Crystals that contain germanium: heat capacity at 300 K and effective hole mass

Below, the table shows the heat capacity at 300 K and effective hole mass of 8 crystals that contain germanium, as we calculate them with r2SCAN in VASP.

```
crystal       structure  isobaric heat capacity at 300 K (J/(K·mol of atoms))  hole mass (mₑ)
Si3GeO8            Pmmm                                                    15            1.27
SiGe        zinc blende                                                    21            0.16
Mg2Ge      antifluorite                                                    23            0.20
GeSiC2            P-4m2                                                    15            0.40
GeC         zinc blende                                                    16            0.33
Si2GeSnO8          Cmmm                                                    16            1.35
SiGe              P-6m2                                                    21            0.19
SiGe              P-3m1                                                    22            0.19
```

The effective hole mass and the heat capacity at 300 K mostly move in opposite directions: a larger effective hole mass usually comes with a lower heat capacity at 300 K. The trend breaks for Mg2Ge and SiGe (zinc blende). Although the effective hole mass of Mg2Ge is larger (0.20 mₑ, compared with 0.16 mₑ for SiGe (zinc blende)), the heat capacity at 300 K of Mg2Ge is higher (23 J/(K·mol of atoms), compared with 21 J/(K·mol of atoms)).